### Calculated maximum zone-centre phonon frequency without LO shift, bulk modulus and band gap of crystals that contain calcium

For this part of the work we calculated the maximum zone-centre phonon frequency without LO shift, bulk modulus and band gap of 19 crystals that contain calcium, using LDA as implemented in CP2K, and the results are collected in the table below.

| crystal | max. phonon at Γ, no LO shift (cm⁻¹) | bulk modulus (GPa) | band gap (eV) |
|---|---|---|---|
| CaIn2O4 (spinel) | 597.0 | 140.06 | 2.0 |
| Ca3ZnO4 (R-3m) | 559.3 | 139.30 | 3.4 |
| CaPbO3 (R-3) | 557.0 | 122.91 | 1.9 |
| Ca6BiSbN2 (Fm-3m) | 436.4 | 62.42 | 0.2 |
| Ca3ZnO4 (Pm-3m) | 433.9 | 134.84 | 1.1 |
| Ca6SnBiN2 (Fm-3m) | 411.0 | 60.71 | 0.0 |
| Ca6PbBiN2 (Fm-3m) | 408.8 | 59.57 | 0.0 |
| Ca6GeSnO2 (P4/mmm) | 384.6 | 64.90 | 0.0 |
| Ca2PCl (P3m1) | 280.1 | 42.69 | 1.8 |
| Ca3SbCl3 (Pm-3m) | 274.6 | 39.15 | 1.5 |
| Ca2AsCl (P3m1) | 263.8 | 40.07 | 1.6 |
| Ca2AlSb (Amm2) | 258.9 | 44.71 | 0.0 |
| Ca3Ag3Bi2P (P-6) | 257.6 | 67.17 | 0.0 |
| Ca2BiCl (P3m1) | 247.7 | 31.82 | 0.9 |
| Rb2Ca2SbAs (P4mm) | 219.6 | 22.73 | 1.5 |
| Ca3Al (Fm-3m) | 200.6 | 28.52 | 0.0 |
| Ca3AsI3 (Pm-3m) | 198.7 | 37.16 | 1.1 |
| Ca2CdSb (Amm2) | 183.1 | 44.12 | 0.0 |
| Ca2InSb (Amm2) | 181.2 | 44.64 | 0.0 |

- The table suggests that a higher bulk modulus goes, more often than not, with a higher maximum zone-centre phonon frequency without LO shift.
- Against this trend, Ca2InSb combines a higher bulk modulus than Ca2BiCl (44.64 GPa versus 31.82 GPa) with a maximum zone-centre phonon frequency without LO shift that is lower (181.2 cm⁻¹ versus 247.7 cm⁻¹).
- The highest maximum zone-centre phonon frequency without LO shift in the table belongs to CaIn2O4 (597.0 cm⁻¹), and the lowest to Ca2InSb (181.2 cm⁻¹).